**Point defects in crystals that contain nitrogen: maximum atomic spin moment and maximum gap near the Fermi level**

For 7 point defects in crystals that contain nitrogen, maximum atomic spin moment and maximum gap near the Fermi level as calculated with PBE+D3(BJ) using CP2K. Before these calculations, all structures were relaxed with r2SCAN.

```
crystal,crystal structure,defect,max. spin moment of an atom (μB),max. gap near the Fermi level (eV)
MgGeN2,R-3m,"Ag-doped, cell of 28 atoms",0.21,1.36
H4NF,P6_3mc,"H vacancy (site 2 of 2), cell of 35 atoms",0.99,4.38
AlBN2,Pmc2_1,"Pb-doped, cell of 32 atoms",0.32,2.01
Al2GaInN4,I-4,"Ga vacancy, cell of 39 atoms",0.70,1.31
Si5GeN8,I-4,20% In,0.17,2.16
SiGeN2O,P2_1,25% As,0.92,1.72
AlN,zinc blende,"Si-doped, cell of 32 atoms",0.49,1.45
```

Of all entries, the H vacancy in H4NF has the largest maximum gap near the Fermi level and the Ga vacancy in Al2GaInN4 the smallest maximum gap near the Fermi level, with 4.38 eV and 1.31 eV. Here, knowing maximum gap near the Fermi level says little about maximum atomic spin moment.